Summary of maximum zone-centre phonon frequency without LO shift, band gap, volume per atom and density of states near the Fermi level for crystals that contain calcium

For 9 crystals that contain calcium we calculated the maximum zone-centre phonon frequency without LO shift, band gap, volume per atom and density of states near the Fermi level with LDA, running GPAW 26.7.0, and the results are summarised below.

```
crystal   structure  max. phonon at Γ, no LO shift (cm⁻¹)  band gap (eV)  volume per atom (Å³)  DOS within 0.2 eV of the Fermi level (states/eV per atom)
CaCu5        P6/mmm                                   282            0.0                14.002                                                        0.4
Ca2AgAu     Heusler                                   214            0.0                22.272                                                        0.7
CaSi2     CdI2 type                                   440            0.0                20.301                                                        0.2
CaHg2Sb2      P-3m1                                   149            0.0                27.171                                                        0.1
CaScGeH       P-6m2                                  1159            0.0                18.079                                                        0.1
Ca3Ga         Fm-3m                                   195            0.0                27.532                                                        0.7
CaYGeH        P-6m2                                  1283            0.0                20.844                                                        0.1
CaGe           Cmcm                                   230            0.0                23.201                                                        0.4
CaSi           Cmcm                                   389            0.0                22.375                                                        0.5
```

In most cases a crystal with a higher maximum zone-centre phonon frequency without LO shift has a smaller volume per atom. Compare CaYGeH and CaCu5: 1283 cm⁻¹ against 282 cm⁻¹ for the maximum zone-centre phonon frequency without LO shift, but 20.844 Å³ against 14.002 Å³ for the volume per atom, so the volume per atom of CaYGeH is larger despite its higher maximum zone-centre phonon frequency without LO shift. The maximum zone-centre phonon frequency without LO shift ranges from 149 cm⁻¹ for CaHg2Sb2 to 1283 cm⁻¹ for CaYGeH. Averaged over the 3 crystals that contain germanium, the maximum zone-centre phonon frequency without LO shift is 891 cm⁻¹. For the others it is 278 cm⁻¹.

The densities here may be slightly high, since LDA usually gives volumes slightly smaller than measured.